### Crystals of space group P4mm: Drude plasma energy, maximum zone-centre phonon frequency without LO shift, longitudinal speed of sound and Debye temperature

For 7 crystals of space group P4mm, the Drude plasma energy, maximum zone-centre phonon frequency without LO shift, longitudinal speed of sound and Debye temperature were calculated with PBEsol in the unnamed code and collected in the table below.

```json
[
  {"crystal": "HfTaNbRu3", "Drude plasma energy (eV)": 4.5, "max. phonon at Γ, no LO shift (cm⁻¹)": 212.87, "longitudinal speed of sound (km/s)": 5.1, "elastic Debye temperature (K)": 328.2},
  {"crystal": "ZrTaNbRu3", "Drude plasma energy (eV)": 4.8, "max. phonon at Γ, no LO shift (cm⁻¹)": 219.06, "longitudinal speed of sound (km/s)": 5.3, "elastic Debye temperature (K)": 330.2},
  {"crystal": "TiTaNbRu3", "Drude plasma energy (eV)": 4.7, "max. phonon at Γ, no LO shift (cm⁻¹)": 289.32, "longitudinal speed of sound (km/s)": 5.7, "elastic Debye temperature (K)": 383.4},
  {"crystal": "TiTaAlMo", "Drude plasma energy (eV)": 3.2, "max. phonon at Γ, no LO shift (cm⁻¹)": 312.52, "longitudinal speed of sound (km/s)": 5.5, "elastic Debye temperature (K)": 388.0},
  {"crystal": "IrRuSiGe", "Drude plasma energy (eV)": 5.9, "max. phonon at Γ, no LO shift (cm⁻¹)": 394.53, "longitudinal speed of sound (km/s)": 5.1, "elastic Debye temperature (K)": 318.6},
  {"crystal": "Al3NiPtIr", "Drude plasma energy (eV)": 5.3, "max. phonon at Γ, no LO shift (cm⁻¹)": 402.90, "longitudinal speed of sound (km/s)": 5.3, "elastic Debye temperature (K)": 368.5},
  {"crystal": "Zr2Nb2CN", "Drude plasma energy (eV)": 4.3, "max. phonon at Γ, no LO shift (cm⁻¹)": 562.55, "longitudinal speed of sound (km/s)": 6.5, "elastic Debye temperature (K)": 460.1}
]
```

The Drude plasma energy ranged from 3.2 eV for TiTaAlMo to 5.9 eV for IrRuSiGe. A higher Drude plasma energy mostly went together with a lower Debye temperature. Compared with HfTaNbRu3, Al3NiPtIr had a higher Drude plasma energy, 5.3 eV against 4.5 eV, but a higher Debye temperature, 368.5 K against 328.2 K, contrary to the tendency.